This page collects the volume per atom, density and Debye temperature of 13 crystals that contain cadmium, as calculated with PBE in VASP 6.6.1. The mean atomic mass is not a calculated result. It follows directly from the chemical formula.

| crystal | volume per atom (Å³) | density (g/cm³) | elastic Debye temperature (K) | mean atomic mass (u) |
|---|---|---|---|---|
| CaCdF4 (Pmmn) | 13.904 | 4.55 | 371 | 38.08 |
| Li4Zn3CdP4 (P-43m) | 16.662 | 3.82 | 448 | 38.35 |
| MgCdS2 (R3m) | 24.556 | 3.40 | 268 | 50.21 |
| ZnCdO2 (Cmmm) | 15.285 | 5.70 | 274 | 52.45 |
| Cs2CdCl2F2 (I4/mmm) | 30.585 | 3.78 | 152 | 69.59 |
| MgCd2Se3 (P6_3mc) | 28.851 | 4.66 | 195 | 81.01 |
| ZnCdSe2 (Pmc2_1) | 26.571 | 5.25 | 215 | 83.93 |
| ZnCdSe2 (P-4m2) | 26.562 | 5.25 | 218 | 83.93 |
| Cd2SeS (P3m1) | 27.928 | 4.99 | 195 | 83.96 |
| Cd2TeS (P4/mmm) | 25.048 | 6.37 | 232 | 96.12 |
| BaCd2TeC (P3m1) | 26.547 | 6.28 | 207 | 100.35 |
| ZnCd3Te2Se2 (Fmm2) | 31.192 | 5.43 | 183 | 101.97 |
| CdPb2Te2Se (P-3m1) | 31.280 | 7.62 | 160 | 143.50 |

On the whole, crystals with a larger volume per atom have a lower Debye temperature, though the trend is not strict. Comparing Li4Zn3CdP4 and CaCdF4 shows an exception. The volume per atom is larger for Li4Zn3CdP4 (16.662 Å³) than for CaCdF4 (13.904 Å³). The Debye temperature, however, is higher for Li4Zn3CdP4 (448 K) than for CaCdF4 (371 K). Averaged over the 6 entries that contain selenium, the Debye temperature comes to 194 K, against 279 K for the remaining crystals.